### The formation energy and density of states near the Fermi level of crystals that contain platinum

Here are 9 crystals that contain platinum, each with its formation energy and density of states near the Fermi level as calculated by rMS-RPBEl. The calculations were run in VASP 6.6.1.

```
crystal,structure,formation energy (eV/atom),DOS within 0.2 eV of the Fermi level (states/eV per atom)
TiAlPt2,P4/mmm,-1.04,0.630
TaPt,P4/mmm,-0.71,0.529
Zr3Al3Cu2Pt,P-62m,-0.70,0.497
Ti3Co4Pt,R-3m,-0.46,0.719
Pt3Mo,I4/mmm,-0.32,0.741
Pt3W,I4/mmm,-0.29,0.680
Cu2Pt,cubic Laves,-0.03,0.339
PtRh3,I4/mmm,-0.03,1.380
Ag3Pt,I4/mmm,0.04,0.300
```

Among these crystals, no consistent link between the formation energy and the density of states near the Fermi level stands out. The density of states near the Fermi level ranges from 0.300 states/eV per atom for Ag3Pt up to 1.380 states/eV per atom for PtRh3.